Electron affinity, surface energy relative to the bulk and H2 and band gap for a set of films that contain germanium

The table below lists the electron affinity, surface energy relative to the bulk and H2 and band gap of 7 films that contain germanium, calculated with PBEsol in GPAW.

```
crystal          crystal structure              film  electron affinity (eV)  surface energy against bulk and H2 (J/m²)  band gap (eV)
SiGe5(100)                   I-4m2   8.0 Å, H-capped                     3.4                                      0.338            1.1
SiGe3Sn2(100)                 Imm2   8.3 Å, H-capped                     4.0                                      0.338            0.4
Ge3Sn(11-20)                  P3m1   8.3 Å, H-capped                     3.5                                      0.347            1.1
Si2GeSn(11-20)                 R3m   8.1 Å, H-capped                     3.5                                      0.158            1.0
Si3GeSn2(11-20)               P3m1   8.2 Å, H-capped                     3.6                                      0.068            1.0
SiGe(10-10)               wurtzite  10.1 Å, H-capped                     3.6                                      0.243            0.7
Si3Ge2C(100)                 I-4m2   5.5 Å, H-capped                     3.7                                     -0.147            0.5
```

As a rule, the band gap tends to be smaller where the electron affinity is larger.